**Crystals of space group Fd-3m and their maximum zone-centre phonon frequency without LO shift and elastic constant C12**

We ran PET-OMAD-S calculations in UPET on 11 crystals of space group Fd-3m, and what you see in the table are the resulting maximum zone-centre phonon frequency without LO shift and elastic constant C12. The mean atomic mass is set by the formula alone, and the calculations don't enter into it.

```
crystal  max. phonon at Γ, no LO shift (cm⁻¹)  mean atomic mass (u)  C12 (GPa)
Ni3N4                                     700                  33.2      281.9
CsW2S6                                    466                  77.0       37.2
LiZn                                      411                  36.2       39.4
LiAl                                      359                  17.0       36.2
LiGa                                      355                  38.3       36.9
ZrS2                                      327                  51.8       29.7
SnS2                                      314                  60.9       27.3
VW                                        288                 117.4      182.2
NbW                                       241                 138.4      167.7
Ge3As4                                    234                  73.9       62.2
TaW                                       202                 182.4      192.2
```

If you sort by maximum zone-centre phonon frequency without LO shift, the mean atomic mass mostly goes down, so a higher maximum zone-centre phonon frequency without LO shift tends to come with a lower mean atomic mass. Against the trend, CsW2S6 has a higher maximum zone-centre phonon frequency without LO shift than LiGa, 466 cm⁻¹ against 355 cm⁻¹, and a mean atomic mass that is higher, 77.0 u against 38.3 u.

Likewise for VW and Ge3As4: VW comes with the higher maximum zone-centre phonon frequency without LO shift (288 cm⁻¹ versus 234 cm⁻¹), and still the mean atomic mass of VW is higher than that of Ge3As4, 117.4 u as opposed to 73.9 u. Look at VW 288 cm⁻¹, NbW 241 cm⁻¹, TaW 202 cm⁻¹. Going down the group, the maximum zone-centre phonon frequency without LO shift falls every time.